The table below lists the calculated Poisson's ratio, density and longitudinal speed of sound of 8 crystals that contain oxygen, obtained with LDA in SIESTA.

| crystal | structure | Poisson's ratio | density (g/cm³) | longitudinal speed of sound (km/s) |
|---|---|---|---|---|
| BaMg3O4 | Pm-3m | 0.256 | 4.27 | 6.976 |
| TiSnPb2O6 | Fm-3m | 0.345 | 8.95 | 5.604 |
| Cd2SO | P4/mmm | 0.332 | 7.18 | 4.934 |
| LiTaNbAgO6 | R3 | 0.311 | 7.25 | 5.756 |
| BaSnO3 | cubic perovskite | 0.224 | 7.26 | 6.479 |
| MgBeO2 | P3m1 | 0.343 | 2.94 | 8.818 |
| BiO2 | C2/c | 0.311 | 9.53 | 4.537 |
| LiNbO3 | P4/mbm | 0.240 | 4.46 | 8.273 |

There is a general trend for the longitudinal speed of sound to be lower where the density is higher. BaSnO3 does not fit this tendency: its density is higher than that of Cd2SO (7.26 g/cm³ against 7.18 g/cm³), yet its longitudinal speed of sound is higher (6.479 km/s against 4.934 km/s). Of all entries, BiO2 shows the highest density, 9.53 g/cm³, and MgBeO2 the lowest, 2.94 g/cm³.